For 8 crystals of two elements, the table gives the bulk modulus, mean nearest-neighbour distance and elastic constant C33 as we calculate them with LDA, using the unnamed code.

\begin{tabular}{lrrr}
\hline
crystal & bulk modulus (GPa) & mean nearest-neighbour distance (Å) & C33 (GPa) \\
\hline
AuPt (R-3m) & 248.95 & 2.7877 & 330.2 \\
MoSi2 (P6\_222) & 228.03 & 2.5377 & 454.0 \\
WGe2 (I4/mmm) & 200.03 & 2.6547 & 408.9 \\
Si11C (R3) & 105.78 & 2.1437 & 249.6 \\
Tl4C3 (R-3m) & 85.16 & 2.2835 & 117.6 \\
AlAs (wurtzite) & 75.52 & 2.4348 & 154.2 \\
LiAg (P4/mmm) & 58.98 & 2.6410 & 70.3 \\
GeO2 (P4\_12\_12) & 19.50 & 1.7413 & 44.5 \\
\hline
\end{tabular}

In most cases, a higher elastic constant C33 goes with a higher bulk modulus. MoSi2 and AuPt go against this tendency: MoSi2 has the higher elastic constant C33 (454.0 GPa against 330.2 GPa), yet its bulk modulus is lower, 228.03 GPa against 248.95 GPa. The elastic constant C33 is highest for MoSi2, at 454.0 GPa, and lowest for GeO2, at 44.5 GPa.